Films that contain molybdenum: surface energy and work function

For 16 films that contain molybdenum we calculated the surface energy and work function with LDA in Quantum ESPRESSO 7.5, and the table collects those values.

<table>
<tr><th>crystal</th><th>crystal structure</th><th>film</th><th>surface energy (J/m²)</th><th>work function (eV)</th></tr>
<tr><td>WMoC2S2(010)</td><td>Cm</td><td>3.7 Å</td><td>-0.06</td><td>5.5</td></tr>
<tr><td>WMoSi4(110)</td><td>P4/mmm</td><td>9.0 Å</td><td>2.57</td><td>4.5</td></tr>
<tr><td>Li3AlMo2O6(100)</td><td>C2/m</td><td>13.5 Å</td><td>2.67</td><td>4.3</td></tr>
<tr><td>TiMo(110)</td><td>C2/m</td><td>9.8 Å</td><td>2.77</td><td>4.0</td></tr>
<tr><td>Ni3Mo(100)</td><td>Pmmn</td><td>6.2 Å</td><td>2.78</td><td>5.3</td></tr>
<tr><td>MoN(11-20)</td><td>P6_3/mmc</td><td>5.6 Å</td><td>2.85</td><td>4.5</td></tr>
<tr><td>NbMo(110)</td><td>I4_1/amd</td><td>4.5 Å</td><td>2.92</td><td>4.6</td></tr>
<tr><td>Ru3Mo(0001)</td><td>P6_3/mmc</td><td>8.6 Å</td><td>2.93</td><td>5.0</td></tr>
<tr><td>NbWMo(010)</td><td>Fmm2</td><td>9.0 Å</td><td>3.15</td><td>4.8</td></tr>
<tr><td>Nb2W2Mo(100)</td><td>C2/m</td><td>6.5 Å</td><td>3.25</td><td>3.8</td></tr>
<tr><td>MoB(110)</td><td>I4_1/amd</td><td>5.5 Å</td><td>3.32</td><td>5.0</td></tr>
<tr><td>IrMo(11-20)</td><td>WC type</td><td>8.2 Å</td><td>3.54</td><td>4.8</td></tr>
<tr><td>NiMo2B2(010)</td><td>Immm</td><td>6.7 Å</td><td>3.57</td><td>5.4</td></tr>
<tr><td>W2Mo(10-10)</td><td>P-3m1</td><td>11.5 Å</td><td>3.80</td><td>4.6</td></tr>
<tr><td>WMo(100)</td><td>Cmmm</td><td>10.9 Å</td><td>4.12</td><td>4.4</td></tr>
<tr><td>WMo2C3(11-20)</td><td>P-6m2</td><td>4.3 Å</td><td>4.13</td><td>4.6</td></tr>
</table>

For work function, the two ends are WMoC2S2(010) at 5.5 eV and Nb2W2Mo(100) at 3.8 eV. For work function and surface energy, there's no clear pattern across the table.